**Computed density of states near the Fermi level and mean nearest-neighbour distance for a set of crystals of space group P-3m1 that contain phosphorus**

The table below lists the density of states near the Fermi level and mean nearest-neighbour distance of 10 crystals of space group P-3m1 that contain phosphorus, calculated with r2SCAN in VASP. The mean atomic mass requires no calculation of the kind reported here, since it is fixed by the chemical formula.

```
crystal   DOS within 0.2 eV of the Fermi level (states/eV per atom)  mean nearest-neighbour distance (Å)  mean atomic mass (u)
AlMo4P2C                                                      0.687                                 2.33                    61
HfCu2P2                                                       0.105                                 2.37                    74
Al2PN                                                         0.275                                 2.20                    25
Zn3P2                                                         0.147                                 2.46                    52
ScBP2                                                         0.239                                 2.25                    29
In2PN                                                         0.336                                 2.50                    69
Ga2PN                                                         0.316                                 2.29                    46
B2PN                                                          0.270                                 1.92                    17
Ti3PO2                                                        0.710                                 2.22                    34
InBP2                                                         0.342                                 2.36                    47
```

Among the crystals in the table, Ti3PO2 has the highest density of states near the Fermi level, at 0.710 states/eV per atom, and HfCu2P2 has the lowest density of states near the Fermi level, at 0.105 states/eV per atom. Taken across the table, density of states near the Fermi level and mean nearest-neighbour distance vary without any evident pattern between them.